### Shear modulus, lattice parameter b, lattice parameter a and bulk modulus for crystals of space group C2/m that contain platinum

The table lists the shear modulus, lattice parameter b, lattice parameter a and bulk modulus of 6 crystals of space group C2/m that contain platinum, calculated with MEAM in LAMMPS.

| crystal | shear modulus (GPa) | b (Å) | a (Å) | bulk modulus (GPa) |
|---|---|---|---|---|
| CoPt | 70.2 | 2.6858 | 8.865 | 229 |
| Ni4Pt3 | 69.1 | 2.6491 | 11.234 | 221 |
| Cu5Pt | 49.2 | 2.6227 | 11.110 | 155 |
| Cu6Pt | 47.8 | 2.6143 | 8.636 | 154 |
| Ni5Pt | 83.8 | 2.5388 | 13.330 | 201 |
| Ni6Pt | 79.5 | 2.5341 | 11.194 | 198 |

In most cases, the lattice parameter a is larger where the shear modulus is higher. Compare CoPt and Ni4Pt3: shear modulus 70.2 GPa against 69.1 GPa, lattice parameter an 8.865 Å against 11.234 Å. Despite the higher shear modulus, CoPt has the smaller lattice parameter a. Of the listed crystals, 3 contain nickel. Their mean lattice parameter a is 11.919 Å, against 9.537 Å for the remainder. Range of the lattice parameter a: from 8.636 Å for Cu6Pt to 13.330 Å for Ni5Pt. For CoPt and Ni4Pt3 the shear modulus agrees closely (70.2 GPa, 69.1 GPa), while the lattice parameter a differs clearly (8.865 Å, 11.234 Å).